**Values of maximum gap near the Fermi level, distance to the site's neighbours and change in volume per atom calculated for point defects in crystals that contain nickel**

For 8 point defects in crystals that contain nickel, the maximum gap near the Fermi level, distance to the site's neighbours and change in volume per atom given below were calculated with PBEsol in VASP.

```
crystal     crystal structure                      defect  max. gap near the Fermi level (eV)  mean distance to neighbours (Å)  change in volume (%)
ZrNiSn           half-Heusler                    12.5% Cu                                0.45                           2.6658                  0.50
Sc2Ni2BiSb                R3m  Co-doped, cell of 24 atoms                                0.21                           2.6089                 -0.03
ScNiSb           half-Heusler                    12.5% Hf                                0.34                           2.5747                 -0.14
Zr3Ni3Sb4               I-43d                    6.25% Sn                                0.34                           2.5387                  0.09
CsNiCl3              P6_3/mmc                      25% Cu                                2.56                           2.4394                  0.89
NiCO3                    R-3c  Au-doped, cell of 40 atoms                                0.56                           2.2588                  3.95
Mg3NiF8                  P2/m                     12.5% O                                2.66                           2.0122                  1.19
HfTiNi2O6                  R3  Cr-doped, cell of 40 atoms                                0.87                           1.9992                  0.27
```

Ordered by change in volume per atom, the crystals fall roughly into the same order of maximum gap near the Fermi level. One departure from this trend concerns Au-doped NiCO3 and CsNiCl3 with 25% Cu. Although the change in volume per atom of Au-doped NiCO3 is larger (3.95 % versus 0.89 %), its maximum gap near the Fermi level is smaller (0.56 eV versus 2.56 eV). No crystal in the table exceeds Mg3NiF8 with 12.5% O in maximum gap near the Fermi level, at 2.66 eV, and none falls below Co-doped Sc2Ni2BiSb, at 0.21 eV.